### A table of energy above the bulk and mean nearest-neighbour distance for sheets that contain zirconium

Calculations with PBE+D3(BJ), carried out in GPAW 26.7.0, give the energy above the bulk and mean nearest-neighbour distance of the 9 sheets that contain zirconium listed below.

```
crystal             form  energy above the bulk (J/m²)  mean nearest-neighbour distance (Å)
ZrHfSeS5    single layer                           0.4                               2.3874
ZrSnS4          4 layers                           0.4                               2.5537
Zr3TiSe8        2 layers                           0.4                               2.5588
ZrTiAs2Br2  single layer                           0.5                               2.5862
ZrTiSe4     single layer                           0.5                               2.5915
ZrHfTaSe6   single layer                           0.5                               2.6338
ZrHfTe2S2       2 layers                           0.5                               2.6502
ZrPI            4 layers                           0.7                               2.6949
ZrHfTe2Se2      3 layers                           0.5                               2.7355
```

- A tendency can be seen for the mean nearest-neighbour distance to be larger in crystals whose energy above the bulk is higher.
- ZrPI and ZrHfTe2Se2 run against this tendency: the energy above the bulk of ZrPI is higher (0.7 J/m² against 0.5 J/m²), yet its mean nearest-neighbour distance is smaller (2.6949 Å against 2.7355 Å).
- Among these crystals, the largest mean nearest-neighbour distance belongs to ZrHfTe2Se2 (2.7355 Å) and the smallest mean nearest-neighbour distance to ZrHfSeS5 (2.3874 Å).